We consider 14 films with (10-10) faces. Their electron affinity, ionisation energy and band gap were calculated with Quantum ESPRESSO 7.5 at the PBE level and are listed below. All structures were first relaxed with PBEsol, and the calculations were then performed on them.

```
crystal          crystal structure                    film  electron affinity (eV)  ionisation energy (eV)  band gap (eV)
Sr2MgH6(10-10)                   –   9 Å, H at the surface                    1.26                    2.83           1.57
SiC(10-10)                wurtzite         5.3 Å, H-capped                    1.66                    5.09           3.42
ScAl2N3(10-10)                   –  8 Å, Sc at the surface                    1.97                    3.62           1.64
Sr2MgH5I(10-10)                  –   9 Å, I at the surface                    3.07                    5.12           2.05
Al2BN3(10-10)                    –   8 Å, B at the surface                    3.13                    6.45           3.32
Li3P(10-10)               P6_3/mmc                  14.6 Å                    3.49                    3.85           0.35
SiGe(10-10)               wurtzite        10.1 Å, H-capped                    3.58                    4.40           0.83
AlAs(10-10)               wurtzite                  10.4 Å                    3.81                    5.35           1.54
CdSe(10-10)               wurtzite                   3.7 Å                    3.81                    5.53           1.72
BP(10-10)                 wurtzite                   5.5 Å                    4.51                    5.44           0.93
LiAgCl2(10-10)                R-3m                   6.5 Å                    4.55                    5.90           1.36
Si5Se2O8(10-10)                  –  7 Å, Se at the surface                    4.63                    6.08           1.45
InN(10-10)                wurtzite                  12.3 Å                    4.88                    5.13           0.25
SiO2(10-10)                      –   7 Å, O at the surface                    5.19                    7.37           2.18
```

In general, a higher ionisation energy goes together with a larger electron affinity. Not every pair follows this pattern. For Al2BN3(10-10) the ionisation energy is 6.45 eV and for InN(10-10) it is 5.13 eV, so Al2BN3(10-10) has the higher ionisation energy, yet the electron affinity of Al2BN3(10-10), 3.13 eV, is smaller than the 4.88 eV of InN(10-10). With ionisation energy values of 5.12 eV and 5.13 eV, Sr2MgH5I(10-10) and InN(10-10) are close in this respect. Their electron affinities, 3.07 eV and 4.88 eV, are not. Of the crystals listed, SiO2(10-10) has the largest electron affinity, 5.19 eV, and Sr2MgH6(10-10) the smallest, 1.26 eV.